Below are the density of states near the Fermi level and work function of 15 films with (001) faces. All values come from calculations with PBEsol in GPAW. Structures used here come from an earlier relaxation with r2SCAN.

```
crystal        crystal structure    film  DOS within 0.2 eV of the Fermi level (states/eV per atom)  work function (eV)
Au8Pt(001)                I4/mmm   8.1 Å                                                      0.296                 5.1
PdSe2(001)                  Pa-3  12.5 Å                                                      0.432                 5.1
Ti2NbWO8(001)               Immm   3.4 Å                                                      0.655                 4.9
GaP(001)               rock salt  10.2 Å                                                      0.494                 4.8
PtGe(001)                   Pnma   9.1 Å                                                      0.430                 4.7
TaAg(001)                 P4/nmm  18.1 Å                                                      1.067                 4.6
VC(001)                rock salt  22.6 Å                                                      0.564                 4.4
PtSn4(001)                  Ccce  12.8 Å                                                      0.469                 4.2
TiTa2C3(001)                Immm   9.3 Å                                                      0.346                 4.2
YSb(001)               rock salt  15.3 Å                                                      0.120                 4.1
Hf2TiC3(001)              I4/mmm  13.5 Å                                                      0.159                 4.1
MnAl12(001)                 Im-3  11.1 Å                                                      0.399                 4.0
Ta8Au(001)                I4/mmm   3.4 Å                                                      1.330                 4.0
Ti2VN3(001)               I4/mmm  18.8 Å                                                      0.533                 3.3
YS(001)                rock salt  16.4 Å                                                      0.401                 2.5
```

Across this set, the density of states near the Fermi level does not follow the work function in any clear way. Among these crystals, Ta8Au(001) has the highest density of states near the Fermi level, at 1.330 states/eV per atom, while YSb(001) has the lowest, at 0.120 states/eV per atom.